### Volume per atom and density of states near the Fermi level of crystals that contain carbon

The table below lists the volume per atom and density of states near the Fermi level of 7 crystals that contain carbon, calculated with PBE+D3(BJ) in the unnamed plane-wave code.

| crystal | structure | volume per atom (Å³) | DOS within 0.2 eV of the Fermi level (states/eV per atom) |
|---|---|---|---|
| SiC3 | Pmm2 | 11.59 | 0.1 |
| Ge3SnC4 | P3m1 | 15.82 | 0.2 |
| Ge3PbC4 | P3m1 | 16.09 | 0.5 |
| VSnPbC | Pmm2 | 21.36 | 0.7 |
| TiSnPbC | Pmm2 | 21.72 | 0.6 |
| HfSnPbC | Pmm2 | 23.21 | 0.5 |
| KC3 | I4/mcm | 28.55 | 2.5 |

Of all entries, KC3 shows the highest density of states near the Fermi level, 2.5 states/eV per atom, and SiC3 the lowest, 0.1 states/eV per atom. For most of the crystals, a larger volume per atom goes together with a higher density of states near the Fermi level. Not all crystals follow this pattern. The volume per atom is larger for HfSnPbC (23.21 Å³) than for VSnPbC (21.36 Å³), whereas the density of states near the Fermi level of HfSnPbC (0.5 states/eV per atom) is lower than that of VSnPbC (0.7 states/eV per atom).